## Calculated Fermi velocity and formation energy of crystals of space group P6_3/mmc

We calculate the Fermi velocity and formation energy of 11 crystals of space group P6_3/mmc with PBEsol in Quantum ESPRESSO 7.5, and the following table reports the results. We derive the mean atomic mass from the formula alone, not from the calculations.

<table>
<tr><th>crystal</th><th>mean atomic mass (u)</th><th>mean Fermi velocity (×10⁵ m/s)</th><th>formation energy (eV/atom)</th></tr>
<tr><td>AlP</td><td>28.98</td><td>4.27</td><td>-0.32</td></tr>
<tr><td>PtB</td><td>102.95</td><td>5.68</td><td>0.17</td></tr>
<tr><td>SbTe</td><td>124.68</td><td>5.22</td><td>0.23</td></tr>
<tr><td>WP</td><td>107.41</td><td>4.13</td><td>0.27</td></tr>
<tr><td>LiB</td><td>8.88</td><td>5.94</td><td>-0.13</td></tr>
<tr><td>MgB</td><td>17.56</td><td>10.23</td><td>0.26</td></tr>
<tr><td>TiSi</td><td>37.98</td><td>3.20</td><td>-0.06</td></tr>
<tr><td>LiC</td><td>9.48</td><td>4.54</td><td>2.12</td></tr>
<tr><td>NiSi</td><td>43.39</td><td>7.11</td><td>-0.02</td></tr>
<tr><td>CrP</td><td>41.48</td><td>2.11</td><td>-0.07</td></tr>
<tr><td>MnSi</td><td>41.51</td><td>3.23</td><td>0.28</td></tr>
</table>

The Fermi velocity does not follow the mean atomic mass in any evident way here. For the Fermi velocity, MgB marks the upper end of the table at 10.23 ×10⁵ m/s, and CrP marks the lower end at 2.11 ×10⁵ m/s. The mean Fermi velocity is 7.28 ×10⁵ m/s among the 3 crystals that contain boron and 4.23 ×10⁵ m/s among the others.